### Computed volume per atom and density of crystals that contain arsenic

Listed below are 13 crystals that contain arsenic together with their volume per atom and density. These quantities were computed with PBE+D3(BJ), and the calculations were run in VASP.

| crystal | structure | volume per atom (Å³) | density (g/cm³) |
|---|---|---|---|
| ScGa2AsP2 | P-6m2 | 24.244 | 3.67 |
| AlB2As3 | Amm2 | 19.832 | 3.81 |
| AlB7As8 | Imm2 | 18.382 | 3.96 |
| ScIn2AsP2 | P-6m2 | 27.191 | 4.19 |
| NbAsO4 | Pmn2_1 | 14.846 | 4.32 |
| AsP | P2_1 | 19.656 | 4.47 |
| Sb3AsP4 | P1 | 22.096 | 5.30 |
| As2Se3 | R-3m | 22.381 | 5.74 |
| Cu2AsBr | P3m1 | 20.197 | 5.79 |
| ScTl2AsP2 | P-6m2 | 28.074 | 5.82 |
| GaInAsN | P3m1 | 19.144 | 5.93 |
| BaAgAs | P6_3/mmc | 26.974 | 6.57 |
| ReAsF | P-6m2 | 14.658 | 10.58 |

No evident connection between the volume per atom and the density can be discerned in these data. Dividing the mean atomic mass in u by the volume per atom in Å³ and multiplying the result by 1.6605 gives the density of a crystal in g/cm³. It should be recognized that such calculations cannot determine whether every crystal listed can actually be prepared. Several are known only from theory.